Volume per atom, band gap and formation energy for a set of crystals of space group P4/nmm

The table below lists volume per atom, band gap and formation energy for 12 crystals of space group P4/nmm. All values were calculated with PBE+D3(BJ) in CP2K.

| crystal | volume per atom (Å³) | band gap (eV) | formation energy (eV/atom) |
|---|---|---|---|
| NaLaSO | 19.52 | 3.2 | -2.3946 |
| Ca2TeSe | 28.43 | 1.5 | -1.9134 |
| CsAgCl2 | 31.79 | 2.2 | -1.3508 |
| NaMgAs | 22.39 | 1.1 | -0.6492 |
| ZnSe | 21.91 | 1.6 | -0.5039 |
| NaZnAs | 19.55 | 0.6 | -0.4466 |
| CuBr | 21.41 | 0.9 | -0.3713 |
| NaPbAs | 29.52 | 0.0 | -0.1047 |
| NaAlGa | 20.96 | 0.0 | -0.0759 |
| InSb | 28.19 | 0.0 | 0.0101 |
| InAs | 23.65 | 0.0 | 0.0192 |
| InP | 21.57 | 0.0 | 0.1051 |

No clear trend links the volume per atom to the band gap within this table. A similar volume per atom does not mean a similar band gap: ZnSe and InP have 21.91 Å³ and 21.57 Å³, but 1.6 eV and 0.0 eV. The volume per atom grows steadily as one element is replaced by the next heavier one in its group (InP 21.57 Å³, InAs 23.65 Å³, InSb 28.19 Å³). Band gaps calculated with PBE+D3(BJ) are usually smaller than measured ones.